# Crystals of two elements and their density of states near the Fermi level, maximum atomic spin moment and degree of spin polarisation near the Fermi level

The table below lists the density of states near the Fermi level, maximum atomic spin moment and degree of spin polarisation near the Fermi level of 16 crystals of two elements, calculated with LDA (VWN) in FLEUR. The structures used here come from an earlier relaxation with PBE, a different method. The formula alone determines the mean atomic mass, so that column is not a result of the calculations.

```
crystal   structure  DOS within 0.2 eV of the Fermi level (states/eV per atom)  max. spin moment of an atom (μB)  mean atomic mass (u)  degree of spin polarisation (%)
CoRu4         P-3m1                                                      0.933                               1.4                 92.64                             10.1
CoRh           R-3m                                                      1.595                               1.8                 80.92                             20.1
CoPd           R-3m                                                      1.207                               1.9                 82.68                             75.5
Ni3Pd        P4/mmm                                                      1.830                               0.7                 70.62                             76.7
Co6Pd          C2/m                                                      1.153                               1.7                 65.72                             73.0
Ni2Pt        I4/mmm                                                      1.739                               0.7                104.16                             65.8
Ni5Pt          P2/m                                                      1.773                               0.7                 81.42                             73.0
MnNi3    Cu3Au type                                                      1.263                               3.0                 57.75                             11.6
FeNi      CsCl type                                                      1.716                               2.8                 57.27                             79.1
CrN       rock salt                                                      1.310                               1.9                 33.00                             60.2
NiPt           R-3m                                                      1.639                               0.8                126.89                             63.6
FeSb      NiAs type                                                      1.007                               1.3                 88.80                             42.6
MnS       rock salt                                                      0.606                               3.9                 43.50                             15.4
FeO       rock salt                                                      0.699                               3.6                 35.92                             94.4
NiPt             P2                                                      1.687                               0.8                126.89                             53.9
Co2Pd     CdI2 type                                                      0.920                               1.8                 74.76                             61.1
```

The 4 crystals that contain platinum have a mean maximum atomic spin moment of 0.8 μB, the others one of 2.1 μB. Where the mean atomic mass is higher, the maximum atomic spin moment is usually smaller. Not every pair follows this. For CoRu4 and Ni3Pd the mean atomic mass is 92.64 u and 70.62 u, and the maximum atomic spin moment is 1.4 μB and 0.7 μB, so CoRu4 has the higher mean atomic mass but the larger maximum atomic spin moment.